Calculated values of band gap, electron affinity and ionisation energy are given below for 17 films that contain cadmium. All were obtained with HSE06@PBE in GPAW 26.7.0. Prior to these calculations, the structures had been relaxed with PBE.

```
crystal           crystal structure                     film  band gap (eV)  electron affinity (eV)  ionisation energy (eV)
Cd7Te2S5(110)                     –  15 Å, Te at the surface          1.328                   4.126                   5.454
Cd3Te2Se(010)                  Imm2                   20.6 Å          1.492                   4.256                   5.748
ZnCdTeSe(11-20)                 R3m                   19.7 Å          1.722                   4.177                   5.898
Cd2HgTe3(100)                 I-4m2                    7.1 Å          1.762                   3.830                   5.592
CdS(110)                zinc blende                   10.5 Å          2.373                   4.265                   6.637
Cd2SeS(11-20)                  P3m1                    8.6 Å          2.455                   4.138                   6.593
Cd3SeS2(11-20)                 P3m1                    6.4 Å          2.458                   3.991                   6.449
Cd2HgSeS2(11-20)               P3m1                    4.3 Å          2.523                   3.868                   6.391
ZnCdSeS(11-20)                  R3m                    8.2 Å          2.550                   3.949                   6.499
ZnCdTe2(11-20)                 P3m1                    6.8 Å          2.580                   3.365                   5.945
Cd2TeSe(11-20)                  R3m                    4.5 Å          2.606                   3.476                   6.082
ZnCd3Te2Se2(010)                 Cm                    4.4 Å          2.716                   3.387                   6.103
ZnCd2Se3(100)                 I-4m2                    4.3 Å          2.760                   3.543                   6.304
ZnCdHgS3(11-20)                P3m1                    4.1 Å          2.842                   3.774                   6.616
MgZn2CdO4(11-20)               P3m1                    5.0 Å          2.998                   4.103                   7.101
MgCdSe2(10-10)               P6_3mc                    3.7 Å          3.059                   3.389                   6.448
MgCdSeS(11-20)                  R3m                    6.3 Å          3.063                   3.588                   6.650
```

Values of the electron affinity range from 3.365 eV for ZnCdTe2(11-20) to 4.265 eV for CdS(110). On the whole, the band gap is smaller where the electron affinity is larger, although the tendency is not strict.

One departure from this is found for MgZn2CdO4(11-20) compared with ZnCdTe2(11-20). The electron affinity is larger for MgZn2CdO4(11-20) (4.103 eV against 3.365 eV), but the band gap is larger (2.998 eV against 2.580 eV). A further exception is found for CdS(110) and Cd7Te2S5(110): CdS(110) has the larger electron affinity (4.265 eV against 4.126 eV), yet its band gap is larger (2.373 eV against 1.328 eV). Although the electron affinity is almost equal for Cd7Te2S5(110) and Cd2SeS(11-20) (4.126 eV against 4.138 eV), the band gap differs clearly, at 1.328 eV and 2.455 eV.